We calculate the gap between filled and empty levels and maximum atomic spin moment of 16 point defects in crystals that contain oxygen with PBE+U in SIESTA, and the following table reports the results. The geometries rest on PBEsol, with which we relax each crystal before the calculations reported here.

\begin{tabular}{lrrrr}
\hline
crystal & crystal structure & defect & gap between filled and empty levels (eV) & max. spin moment of an atom (μB) \\
\hline
Ta3VO10 & P-4 & Ta vacancy (4-fold site), cell of 27 atoms & 0.186 & 1.17 \\
SrTiO3 & P4/mmm & N-doped, +1.5\% biaxial strain in the (001) plane, cell of 30 atoms & 0.304 & 0.66 \\
HfTiO4 & P2\_12\_12 & Ti vacancy, cell of 23 atoms & 0.000 & 0.67 \\
ZrTi2Pb3O9 & Pm & Fe-doped, cell of 30 atoms & 0.581 & 3.53 \\
BaTiB2O6 & R-3 & V-doped, cell of 40 atoms & 1.860 & 0.97 \\
ZrHfO4 & I4\_1/a & Cu-doped, cell of 24 atoms & 0.385 & 0.35 \\
LaAuO2 & R-3m & 25\% Ni & 0.000 & 0.92 \\
Mn2BiSbO6 & R3 & Cu interstitial, cell of 31 atoms & 0.000 & 4.20 \\
WO3 & ReO3 type & W vacancy, cell of 31 atoms & 0.000 & 0.84 \\
CuPb2H4Cl2O4 & P4mm & Cl vacancy (4-fold site), cell of 25 atoms & 0.000 & 0.41 \\
ZnWO4 & F-43m & 25\% V & 0.000 & 0.26 \\
NbVO5 & Cc & 5\% N & 0.833 & 0.66 \\
SrCaTi2O6 & Cmcm & 25\% Fe & 0.000 & 3.59 \\
Mg2Zn3O5 & R3m & 11.1\% Mn & 0.752 & 4.60 \\
NiO & R-3m & Cu-doped, cell of 28 atoms & 0.000 & 1.67 \\
Mn2ZnO4 & I4\_1/amd & Zn vacancy, cell of 27 atoms & 0.000 & 3.90 \\
\hline
\end{tabular}

Among these crystals, Mg2Zn3O5 with 11.1% Mn has the largest maximum atomic spin moment, 4.60 μB, and ZnWO4 with 25% V the smallest, 0.26 μB. The data reveal no systematic link between the maximum atomic spin moment and the gap between filled and empty levels. The 3 crystals that contain zinc have a mean maximum atomic spin moment of 2.92 μB, the others one of 1.51 μB. For the Ti vacancy in HfTiO4 the maximum atomic spin moment is 0.67 μB, for NbVO5 with 5% N it is 0.66 μB, almost the same. The gap between filled and empty levels, in contrast, differs clearly: 0.000 eV and 0.833 eV.